The table lists the mean nearest-neighbour distance and density of 10 crystals of space group Cm that contain carbon, calculated with PBEsol in VASP. No calculation is needed for the mean atomic mass, which is determined by the formula.

```
crystal	mean nearest-neighbour distance (Å)	mean atomic mass (u)	density (g/cm³)
GeC	1.852	42.32	5.8
Zr5HfC3N3	2.288	59.39	8.1
Si3Ge2Sn3C4	2.051	52.81	5.5
Ti5NbC3N3	2.106	34.19	5.8
Si4Ge3Sn2C3	2.080	50.31	5.0
Ta4Nb2C3	2.168	105.07	12.8
Hf3Ta3BC5	2.243	95.77	13.6
Si5SnC6	1.897	27.60	4.1
TiNb3C2	2.129	58.43	7.2
Si7SnC4	1.982	30.28	3.7
```

- Zr5HfC3N3 has the largest mean nearest-neighbour distance in the table, at 2.288 Å, while GeC has the smallest, at 1.852 Å.
- Where the mean nearest-neighbour distance is larger, the mean atomic mass is usually higher too, although the relation is not strict.
- The tendency does not hold for Zr5HfC3N3 and Ta4Nb2C3. Although Zr5HfC3N3 has a larger mean nearest-neighbour distance (2.288 Å, against 2.168 Å for Ta4Nb2C3), its mean atomic mass of 59.39 u is lower than the 105.07 u of Ta4Nb2C3.